## Computed band gaps of crystals that contain oxygen

The following table reports calculated values of the band gaps for 8 crystals that contain oxygen, obtained at the mBJ level in VASP. The crystal structures used here had previously been relaxed with PBEsol. Unlike the other entries, the mean atomic mass is taken from the formula rather than from the calculations.

```
crystal	structure	band gap (eV)	mean atomic mass (u)
HfSi3O8	R3m	7.881	32.56
ZrHfO4	I4_1/a	5.455	55.62
Sc2CdO4	R3m	4.957	38.05
HfGe2SnO8	Cmm2	3.569	47.54
LuTaO4	P-4m2	3.302	69.99
CdFeC2O6	R-3	2.279	28.83
CeZr3O8	Amm2	2.220	45.15
Li2SnO2	P-3m1	1.286	32.92
```

At one end of the range of band gaps stands HfSi3O8 with 7.881 eV, at the other Li2SnO2 with 1.286 eV. Across the table, the band gap and the mean atomic mass appear largely unrelated. A mean band gap of 5.635 eV is found for the 3 crystals that contain hafnium, whereas the others reach an average of 2.809 eV.